Effective hole mass and band gap in a set of crystals of space group R-3m that contain chlorine

Below are the effective hole mass and band gap of 6 crystals of space group R-3m that contain chlorine. They were calculated with LDA. The program was GPAW 26.7.0. The mean atomic mass is fixed by the composition. It was not calculated.

```
crystal     hole mass (mₑ)  band gap (eV)  mean atomic mass (u)
Ca2AsCl               0.53          0.988                    48
Sr2PCl                0.65          1.113                    60
KTlTeCl6              1.96          2.121                    65
Cs2ICl                1.47          3.837                   107
K2BrCl                1.39          4.483                    48
Cs2LiLuCl6            1.68          5.056                    66
```

No crystal in the table has an effective hole mass above that of KTlTeCl6, which is 1.96 mₑ. None has an effective hole mass below that of Ca2AsCl, which is 0.53 mₑ. Crystals with a higher mean atomic mass mostly have a larger effective hole mass as well. Cs2ICl and KTlTeCl6 form an exception. Cs2ICl has the higher mean atomic mass of the two, with 107 u against 65 u. Its effective hole mass, however, is smaller, with 1.47 mₑ against 1.96 mₑ.